Band gaps for a set of crystals of four elements

Below you will find 13 crystals of four elements, together with their band gaps. These numbers were calculated using the unnamed code and HSE03. The crystal structures used here had already been relaxed with r2SCAN, which is a different method. Unlike the other columns, the mean atomic mass is simply worked out from the formula of each crystal.

| crystal | band gap (eV) | mean atomic mass (u) |
|---|---|---|
| TaCu5RhMo (Amm2) | 0.000 | 87.19 |
| Si3GeSn2Sb8 (Pm) | 0.000 | 97.74 |
| ZrTiCo2Bi2 (P-4m2) | 1.056 | 112.49 |
| Sr2ScNbO6 (P4/mmm) | 1.825 | 40.91 |
| MgZn4S3O2 (Imm2) | 1.843 | 41.40 |
| La3Ti2N3O4 (I-4m2) | 2.049 | 51.54 |
| Mg2ZnCdO4 (Pmm2) | 2.646 | 36.30 |
| BaSrTi2O6 (P4/mmm) | 3.015 | 41.67 |
| BaCaTi2O6 (Fm-3m) | 3.055 | 36.91 |
| BaCaZr2O6 (Fm-3m) | 4.526 | 45.59 |
| Sr2ZrHfO6 (P4/mmm) | 4.755 | 54.09 |
| BaCaHf2O6 (Fm-3m) | 4.991 | 63.04 |
| Sr2CaHf3O9 (P4/mmm) | 5.088 | 59.65 |

Sorting the table by mean atomic mass does not put the band gap into any recognisable order. Among the crystals in the table, 10 contain oxygen. Their mean band gap is 3.379 eV, whereas the mean for the others is 0.352 eV.